# Calculated band gap, ionisation energy and electron affinity for films with (110) faces

Below are the band gap, ionisation energy and electron affinity of 14 films with (110) faces. None of these values is measured: each was calculated with PBEsol+D3(BJ), using GPAW. Structural relaxation was done beforehand, with PBE.

| crystal | crystal structure | film | band gap (eV) | ionisation energy (eV) | electron affinity (eV) |
|---|---|---|---|---|---|
| Hg3TeS2(110) | – | 7 Å, S at the surface | 0.4 | 5.62 | 5.3 |
| ZnO(110) | zinc blende | 9.8 Å | 1.1 | 6.06 | 5.0 |
| BAs(110) | zinc blende | 20.4 Å | 0.3 | 5.10 | 4.8 |
| Cd5Te3S2(110) | – | 12 Å, S at the surface | 0.8 | 5.52 | 4.7 |
| InCuSe2(110) | I-42d | 8.3 Å | 0.6 | 5.07 | 4.5 |
| GaN(110) | zinc blende | 11.3 Å | 1.4 | 5.85 | 4.4 |
| GaP(110) | zinc blende | 9.7 Å | 1.0 | 5.33 | 4.3 |
| HgTe(110) | – | 7 Å, Te at the surface | 0.7 | 5.01 | 4.3 |
| CdTe(110) | – | 12 Å, Te at the surface | 1.2 | 5.31 | 4.1 |
| LiCdAs(110) | half-Heusler | 6.7 Å | 0.5 | 4.35 | 3.8 |
| Sn(110) | diamond | 7.0 Å, H-capped | 0.7 | 4.56 | 3.8 |
| ZnBeSe2(110) | I-42d | 5.8 Å | 2.3 | 5.99 | 3.7 |
| BaPbCl4(110) | – | 10 Å, Pb at the surface | 3.5 | 6.84 | 3.4 |
| BaSrCl4(110) | – | 10 Å, Sr at the surface | 4.5 | 6.40 | 1.9 |

BaPbCl4(110) has the highest ionisation energy in the table, at 6.84 eV, whereas the lowest ionisation energy belongs to LiCdAs(110), at 4.35 eV. Crystals with a higher ionisation energy tend to have a larger band gap as well, although the trend is not perfect. Compare Hg3TeS2(110) with HgTe(110): Hg3TeS2(110) has the higher ionisation energy (5.62 eV against 5.01 eV) but the smaller band gap (0.4 eV against 0.7 eV).